Crystals of four elements and their formation energy and minimum direct gap

This table contains 20 crystals of four elements. Their formation energy and minimum direct gap were computed with r2SCAN in GPAW 26.7.0. The mean atomic mass listed in the table is obtained from the formula alone.

| crystal | structure | mean atomic mass (u) | formation energy (eV/atom) | minimum direct gap (eV) |
|---|---|---|---|---|
| SrAl2B2O7 | R32 | 22.93 | -3.04 | 5.304 |
| KCSN | Pbcm | 24.29 | -0.56 | 4.521 |
| SnPbCl2F2 | P4mm | 72.47 | -1.88 | 3.500 |
| NaZr2BiO6 | P4mm | 51.04 | -2.77 | 3.373 |
| ZrTiSn2O6 | R3m | 47.25 | -2.54 | 2.489 |
| ScTaPb2O6 | P4/mmm | 73.63 | -2.54 | 2.447 |
| HfSiSn2O8 | Pmmm | 47.67 | -2.42 | 2.413 |
| Zr2HfSiO8 | Pmmm | 43.08 | -3.30 | 2.217 |
| YScAl2N4 | Cm | 30.48 | -1.52 | 2.192 |
| MgZn2CdS4 | P3m1 | 49.46 | -1.10 | 2.172 |
| MgPbTeSe | P3m1 | 109.52 | -0.77 | 2.080 |
| SiGeSnSe6 | Cc | 77.03 | -0.36 | 1.663 |
| ScInCu2O4 | C2/m | 43.86 | -1.93 | 1.574 |
| Mg3Zn3Te5Se | P3m1 | 82.17 | -0.82 | 1.456 |
| ZnCd3Se2S2 | Cm | 78.08 | -0.81 | 1.408 |
| ScAl2GaSb4 | Cm | 81.96 | -0.32 | 1.059 |
| Ge3TeSeS | P3m1 | 76.09 | -0.11 | 0.765 |
| CdCu2SiTe4 | Ama2 | 97.25 | -0.21 | 0.543 |
| AlGa6InSb8 | F-43m | 95.89 | -0.24 | 0.403 |
| Zn2Hg3Te4Se | Imm2 | 132.19 | -0.37 | 0.249 |

With -0.11 eV/atom, the formation energy of Ge3TeSeS is the highest in the table. That of Zr2HfSiO8, -3.30 eV/atom, is the lowest. In most cases, the formation energy is lower where the minimum direct gap is larger.

An exception is formed by KCSN and ScInCu2O4: KCSN has the larger minimum direct gap (4.521 eV against 1.574 eV), yet its formation energy is higher (-0.56 eV/atom against -1.93 eV/atom). A similar exception is presented by SnPbCl2F2 in comparison with Zr2HfSiO8. Although a larger minimum direct gap is computed for SnPbCl2F2 (3.500 eV, against 2.217 eV for Zr2HfSiO8), a formation energy of -1.88 eV/atom is obtained, which is higher than the value of -3.30 eV/atom for Zr2HfSiO8. The 7 crystals that contain oxygen have a mean formation energy of -2.65 eV/atom, against -0.70 eV/atom for the remaining ones.